# Computed band gaps for crystals of space group C2/m

For 11 crystals of space group C2/m, the band gaps were calculated with PW91 in GPAW and are given in the table. Before these calculations, the structures were relaxed with PBEsol. The mean atomic mass column is derived from the formula, not from the calculations.

| crystal | mean atomic mass (u) | band gap (eV) |
|---|---|---|
| Sr3CdF8 | 44 | 5.09 |
| Li2TaNbO6 | 38 | 3.74 |
| Ba2TaBiO6 | 76 | 2.42 |
| TaNO | 70 | 2.25 |
| TaAlN2O | 50 | 1.31 |
| AlIn3N4 | 53 | 0.71 |
| Sc5InN6 | 35 | 0.55 |
| V2TeSe | 77 | 0.00 |
| WMoB8 | 37 | 0.00 |
| Sb2S5 | 58 | 0.00 |
| CoGe | 66 | 0.00 |

Although Ba2TaBiO6 and V2TeSe are close in mean atomic mass (76 u against 77 u), their band gaps are 2.42 eV and 0.00 eV. No clear trend links the mean atomic mass to the band gap here. The 4 crystals that contain tantalum have a mean band gap of 2.43 eV. The others have a mean band gap of 0.91 eV.

Band gaps calculated with PW91 are usually smaller than measured ones.